### Point defects in crystals that contain antimony: outward shift of the neighbours, maximum gap near the Fermi level, defect formation energy and maximum shift of a host atom

The table lists outward shift of the neighbours, maximum gap near the Fermi level, defect formation energy and maximum shift of a host atom for 7 point defects in crystals that contain antimony. All values were calculated with r2SCAN in VASP 6.6.1.

```
crystal    crystal structure                                                     defect  mean outward shift of neighbours (Å)  max. gap near the Fermi level (eV)  defect formation energy (eV)  max. shift of a host atom (Å)
BSbO4                    I-4                               Sb vacancy, cell of 23 atoms                                   0.4                               1.098                        10.818                           0.75
NaSbO2                  C2/c                               Na vacancy, cell of 31 atoms                                   0.1                               1.777                         3.486                           0.30
NbFeSb          half-Heusler                               Fe vacancy, cell of 23 atoms                                  -0.1                               0.447                         2.511                           0.11
Ga3Sb2As               I-4m2                Ga vacancy (next to 4 Sb), cell of 29 atoms                                  -0.3                               0.272                         2.378                           0.36
Al4GaSb5                Imm2          Sb-on-Al antisite (site 1 of 2), cell of 30 atoms                                   0.3                               0.610                         2.069                           0.33
BiSbTe2Se                  –  Te-on-Se antisite (next to 3 Sb), sheet, cell of 20 atoms                                   0.0                               0.924                         0.127                           0.09
BiSbTe3                    –                 Bi-on-Sb antisite, sheet, cell of 20 atoms                                   0.0                               1.100                        -0.323                           0.09
```

Where the maximum shift of a host atom is larger, the defect formation energy is mostly higher too. Compare the Ga vacancy in Ga3Sb2As with the Na vacancy in NaSbO2. The maximum shift of a host atom is 0.36 Å for the Ga vacancy in Ga3Sb2As and 0.30 Å for the Na vacancy in NaSbO2. The defect formation energy is 2.378 eV for the Ga vacancy in Ga3Sb2As and 3.486 eV for the Na vacancy in NaSbO2, so the Ga vacancy in Ga3Sb2As has the lower defect formation energy despite its larger maximum shift of a host atom. The Sb-on-Al antisite in Al4GaSb5 is another exception. It has the larger maximum shift of a host atom (0.33 Å against 0.11 Å for the Fe vacancy in NbFeSb), but its defect formation energy is lower: 2.069 eV against 2.511 eV. Only neutral defects are considered. The reference for exchanged atoms is the pure elements.